# Computed change in volume per atom, substitution energy and distance to the site's neighbours of point defects in crystals that contain molybdenum

This data set holds 14 point defects in crystals that contain molybdenum with their change in volume per atom, substitution energy and distance to the site's neighbours, all calculated with PET-MAD-S 1.6 using UPET.

```
crystal,crystal structure,defect,change in volume (%),substitution energy (eV),mean distance to neighbours (Å)
W2MoN3,Cm,"V-doped, cell of 36 atoms",-0.701,-2.076,2.16
WMo7N8,Pmm2,"Ta-doped, cell of 32 atoms",0.704,-1.317,2.24
WMoO6,P4mm,"Nb-doped, cell of 32 atoms",0.860,-1.220,1.92
WMo7,Im-3m,"Hf-doped, cell of 32 atoms",0.425,-0.602,2.79
TaMoCN,R3m,"B-doped, cell of 28 atoms",0.315,-0.553,2.26
Mo,bcc,"V-doped, cell of 32 atoms",-0.653,-0.512,2.72
Mo6SnS8,R-3,"Cl-doped, cell of 30 atoms",0.592,-0.429,2.48
WMo3C4,Imm2,"Nb-doped, cell of 32 atoms",0.760,-0.346,2.25
ZrMo2,cubic Laves,"Hf-doped, cell of 24 atoms",-0.617,-0.054,3.18
TaMo,CsCl type,"Hf-doped, cell of 32 atoms",0.543,0.333,2.83
CaMo2PbO8,I-4,"V-doped, cell of 24 atoms",-4.297,0.543,1.73
MoSiGe,I4mm,"W-doped, cell of 27 atoms",0.033,0.570,2.66
TiMoC,P3m1,"B-doped, cell of 27 atoms",0.637,0.746,2.16
Pt2MoSi3,Pmc2_1,"Sb-doped, cell of 24 atoms",2.792,1.536,2.72
```

No clear connection between the distance to the site's neighbours and the substitution energy appeared in these data. All defects were treated as neutral. Their energies refer to atoms exchanged with the pure elements.